## Computed volume per atom and density of some crystals of space group Immm

Here we compare 16 crystals of space group Immm by their volume per atom and density. The values are not measured but calculated, with MACE-MPA-0 in MACE 0.3.16. Unlike the other columns, the mean atomic mass was not calculated but taken from the formula.

| crystal | volume per atom (Å³) | density (g/cm³) | mean atomic mass (u) |
|---|---|---|---|
| Li2TiO3 | 8.917 | 3.406 | 18 |
| AlCoF5 | 11.990 | 3.579 | 26 |
| Al2GaN3 | 8.849 | 5.182 | 28 |
| Li2PdO2 | 10.839 | 4.666 | 30 |
| SiGe3O8 | 9.284 | 5.574 | 31 |
| BaMg2O3 | 13.653 | 4.742 | 39 |
| RbO | 23.118 | 3.644 | 51 |
| Hf2SiSnO8 | 11.411 | 7.661 | 53 |
| Mn2Fe3 | 10.678 | 8.628 | 55 |
| Mn2Co3 | 11.084 | 8.590 | 57 |
| Nb2NiSi2 | 14.203 | 7.031 | 60 |
| Mn3Ga4 | 14.435 | 7.292 | 63 |
| VW2Si6 | 13.344 | 8.118 | 65 |
| Ag8S | 20.059 | 8.232 | 99 |
| Ni2Au | 13.327 | 13.056 | 105 |
| ZnPb2TeSe2 | 27.865 | 7.601 | 128 |

On the whole, the mean atomic mass is higher where the density is higher, though the tendency is not without exceptions. Not every pair fits, however. For Mn2Fe3 and ZnPb2TeSe2 the density is 8.628 g/cm³ and 7.601 g/cm³, and the mean atomic mass is 55 u and 128 u, so the higher density here goes with the lower mean atomic mass. Although the atoms of ZnPb2TeSe2 are heavier on average than those of Mn2Fe3, ZnPb2TeSe2 has the lower density. The reason is its larger volume per atom, 27.865 Å³ compared with 10.678 Å³, since density equals mean atomic mass over volume per atom. Likewise, Al2GaN3 and RbO do not follow the pattern. The density of Al2GaN3 is higher than that of RbO (5.182 g/cm³ and 3.644 g/cm³ respectively), whereas its mean atomic mass is lower (28 u against 51 u). Density is the mean atomic mass divided by the volume per atom. For RbO the mean atomic mass is larger than for Al2GaN3, but the volume per atom is 23.118 Å³ against 8.849 Å³, and this extra room is why RbO ends up less dense. Dividing the table into the 6 crystals that contain oxygen and those that do not gives mean density values of 4.949 g/cm³ and 7.731 g/cm³ respectively.